Computed density of states near the Fermi level and maximum shift of a host atom for a set of molybdenum vacancies

We calculate the density of states near the Fermi level and maximum shift of a host atom of 8 molybdenum vacancies with PBE+D3(BJ), using GPAW, and collect the results in the table below.

| crystal | crystal structure | defect | DOS within 0.4 eV of the Fermi level (states/eV per atom) | max. shift of a host atom (Å) |
|---|---|---|---|---|
| VMoS4 | P-6m2 | Mo vacancy, cell of 23 atoms | 0.62 | 0.04 |
| Ta2Mo2Se7S | P3m1 | Mo vacancy (site 2 of 2), cell of 35 atoms | 0.62 | 0.06 |
| TaWMo2S8 | Pmm2 | Mo vacancy (site 2 of 2), cell of 23 atoms | 0.59 | 0.06 |
| NbWMo2S8 | P3m1 | Mo vacancy (site 1 of 2), cell of 35 atoms | 0.41 | 0.10 |
| VMoTe3S | P3m1 | Mo vacancy, cell of 23 atoms | 0.59 | 0.11 |
| ZrMo3S8 | Pmm2 | Mo vacancy (site 2 of 3), cell of 23 atoms | 0.32 | 0.11 |
| NbMo3S8 | P-6m2 | Mo vacancy (site 1 of 2), cell of 35 atoms | 0.41 | 0.11 |
| NbMoS4 | P-3m1 | Mo vacancy, cell of 35 atoms | 0.42 | 0.32 |

If you average the density of states near the Fermi level over the 3 crystals that contain niobium, you get 0.41 states/eV per atom. For the remaining crystals you get 0.55 states/eV per atom. You can see a tendency for the maximum shift of a host atom to be smaller where the density of states near the Fermi level is higher. The tendency breaks for the Mo vacancy in VMoTe3S and the Mo vacancy in NbWMo2S8. With 0.59 states/eV per atom against 0.41 states/eV per atom, the density of states near the Fermi level of the Mo vacancy in VMoTe3S is higher, yet its maximum shift of a host atom (0.11 Å) is larger than that of the Mo vacancy in NbWMo2S8 (0.10 Å). You find a further exception in the Mo vacancy in NbMoS4 and the Mo vacancy in ZrMo3S8. Although the Mo vacancy in NbMoS4 has the higher density of states near the Fermi level, 0.42 states/eV per atom compared with 0.32 states/eV per atom for the Mo vacancy in ZrMo3S8, its maximum shift of a host atom of 0.32 Å is larger than the 0.11 Å of the Mo vacancy in ZrMo3S8.